The calculations used WC as implemented in PySCF. They were carried out for 6 crystals that contain antimony. The table gives the resulting effective electron mass and effective hole mass. Each crystal structure was first relaxed with PBEsol. The present values were calculated afterwards. Mean atomic masses come from the formulas alone. No calculation was needed for them.

\begin{tabular}{lrrrr}
\hline
crystal & structure & electron mass (mₑ) & mean atomic mass (u) & hole mass (mₑ) \\
\hline
LaNiSb & half-Heusler & 0.551 & 106.45 & 0.27 \\
Al3Sb2As & P3m1 & 0.100 & 66.56 & 0.18 \\
Al2SbAs & P-4m2 & 0.123 & 62.66 & 0.18 \\
LaPtSb & half-Heusler & 0.042 & 151.92 & 0.09 \\
InAlSb2 & P3m1 & 0.039 & 96.33 & 0.09 \\
Al4Bi2SbAs & P-4m2 & 0.040 & 90.32 & 0.08 \\
\hline
\end{tabular}

Crystals with a larger effective electron mass mostly have a larger effective hole mass as well. An exception appears with Al4Bi2SbAs and InAlSb2. With 0.040 mₑ, Al4Bi2SbAs has the larger effective electron mass, while InAlSb2 has 0.039 mₑ. The effective hole mass of Al4Bi2SbAs, 0.08 mₑ, is smaller than the 0.09 mₑ of InAlSb2.